Crystals that contain calcium compared by density and volume per atom

Calculations with MACE-MPA-0 in MACE gave the density and volume per atom of the 15 crystals that contain calcium in this table. The mean atomic mass needs no calculation of the crystal. The formula gives it.

| crystal | structure | density (g/cm³) | mean atomic mass (u) | volume per atom (Å³) |
|---|---|---|---|---|
| CaMg4Ta | P-6m2 | 3.67 | 53.04 | 24.0 |
| Ca2SeS | P-6m2 | 2.59 | 47.80 | 30.6 |
| CaGaSnH | P3m1 | 4.69 | 57.38 | 20.3 |
| CaCo2Si4O12 | C2 | 3.50 | 24.33 | 11.5 |
| Ca5CdO6 | P2/m | 4.04 | 34.07 | 14.0 |
| Ca2VBiO6 | I4/m | 5.39 | 43.61 | 13.4 |
| BaCaTi2O6 | Pm | 4.83 | 36.91 | 12.7 |
| CaBrCl | P2/m | 2.71 | 51.81 | 31.7 |
| CaWO4 | I4_1/a | 5.81 | 47.99 | 13.7 |
| Ca2NbRuO6 | P4/mmm | 4.79 | 37.01 | 12.8 |
| CaHfSi2 | Amm2 | 5.90 | 68.68 | 19.3 |
| SrCaAsH | Pmmm | 3.51 | 50.91 | 24.1 |
| SrCa2Cu3O6 | Cmmm | 5.00 | 37.87 | 12.6 |
| CaMgSO | Pmmm | 2.54 | 28.11 | 18.4 |
| CsCaBr3 | cubic perovskite | 3.56 | 82.54 | 38.5 |

- CsCaBr3 has the largest volume per atom in the table, 38.5 Å³. CaCo2Si4O12 has the smallest volume per atom, 11.5 Å³.
- Crystals with a larger volume per atom mostly have a higher mean atomic mass.
- Ca2SeS breaks this tendency: its volume per atom is larger than that of CaHfSi2 (30.6 Å³ against 19.3 Å³), yet its mean atomic mass is lower (47.80 u against 68.68 u).
- For the 8 crystals that contain oxygen, the mean volume per atom is 13.6 Å³. For the rest it is 26.9 Å³.